For 18 crystals of space group Cmmm, unnamed-code calculations at the PBE level give the densities shown below. The column of mean atomic mass follows directly from each formula.

```
crystal     mean atomic mass (u)  density (g/cm³)
AgW2                         159           16.048
W2MoSe9                       98            4.953
HfTiN                         80            9.519
ZnPt3O6                       75           10.716
Ta2O5                         63            7.434
Al6CoRh5                      61            7.689
CuBiF4                        58            5.965
Ba2SrSn3O9                    57            6.666
Ba2YCu4O8                     50            5.964
CuBiH4                        46            6.623
Ge2Sn3O10                     44            6.421
InCuF4                        42            4.799
Sc2TaNbO8                     41            5.612
Na6CuAuO4                     39            3.556
ZrGeO4                        38            5.503
Nb2O5                         38            4.481
VNCl                          33            4.014
PbC3O8                        31            4.950
```

The density is highest for AgW2, at 16.048 g/cm³, and lowest for Na6CuAuO4, at 3.556 g/cm³. By and large, the crystals with the higher density are also those with the higher mean atomic mass. Ba2SrSn3O9 and W2MoSe9 break the pattern. The density of Ba2SrSn3O9 is higher (6.666 g/cm³ against 4.953 g/cm³), but its mean atomic mass is lower (57 u against 98 u). Density is mean atomic mass over volume per atom. For W2MoSe9 the heavier atoms are outweighed by a larger volume per atom (32.8 Å³ against 14.3 Å³ for Ba2SrSn3O9), so W2MoSe9 is the less dense of the two. The density of W2MoSe9 (4.953 g/cm³) is close to that of PbC3O8 (4.950 g/cm³). Their mean atomic masses, 98 u and 31 u, are not.